Calculated band gap on the k-point mesh, volume per atom and formation energy of crystals that contain rubidium

The band gap on the k-point mesh, volume per atom and formation energy reported here for 11 crystals that contain rubidium are calculated values. They were obtained with VASP 6.6.1, using PBE+U. Zero stands for any gap under 0.1 eV.

| crystal | gap on the k-point mesh (eV) | volume per atom (Å³) | formation energy (eV/atom) |
|---|---|---|---|
| Rb2EuIn7 (Cmcm) | 0.00 | 32.3 | -0.237 |
| Rb2MnSn2O6 (C222_1) | 1.07 | 20.5 | -1.928 |
| Rb3MnO3 (P2_1/c) | 1.75 | 21.5 | -1.664 |
| Rb2FeGe2O6 (C222_1) | 1.79 | 17.4 | -2.051 |
| Rb2Co3SnF12 (R-3m) | 1.98 | 17.2 | -2.665 |
| CsRbMn2F10 (Pmc2_1) | 2.31 | 17.6 | -2.785 |
| Rb3MgCo2F9 (P4/mmm) | 2.52 | 14.4 | -2.919 |
| RbFeNiF6 (C2/c) | 3.23 | 15.8 | -2.692 |
| Rb2LiFe3F12 (C2/m) | 3.23 | 15.8 | -2.849 |
| Cs2RbFeF5 (P4/mbm) | 3.66 | 23.8 | -2.761 |
| Rb2Ni3GeF12 (R-3m) | 3.73 | 15.5 | -2.657 |

The formation energy is highest for Rb2EuIn7 (-0.237 eV/atom) and lowest for Rb3MgCo2F9 (-2.919 eV/atom). Where the formation energy is higher, the band gap on the k-point mesh is mostly smaller. Counter to this tendency, the band gap on the k-point mesh of Rb2Ni3GeF12 (3.73 eV) is larger than that of CsRbMn2F10 (2.31 eV), even though the formation energy of Rb2Ni3GeF12 is higher (-2.657 eV/atom vs -2.785 eV/atom). Another deviation is observed for Cs2RbFeF5 and Rb3MgCo2F9. The higher formation energy is obtained for Cs2RbFeF5 (-2.761 eV/atom, against -2.919 eV/atom for Rb3MgCo2F9), but the band gap on the k-point mesh of Cs2RbFeF5, 3.66 eV, is larger than the value of 2.52 eV obtained for Rb3MgCo2F9. For Rb2Co3SnF12 and Rb2Ni3GeF12, nearly identical formation energies (-2.665 eV/atom vs -2.657 eV/atom) are accompanied by distinctly different band gaps on the k-point mesh (1.98 eV vs 3.73 eV). When the crystals are divided according to whether they contain fluorine, the mean formation energy is -2.761 eV/atom for the 7 that do and -1.470 eV/atom for those that do not.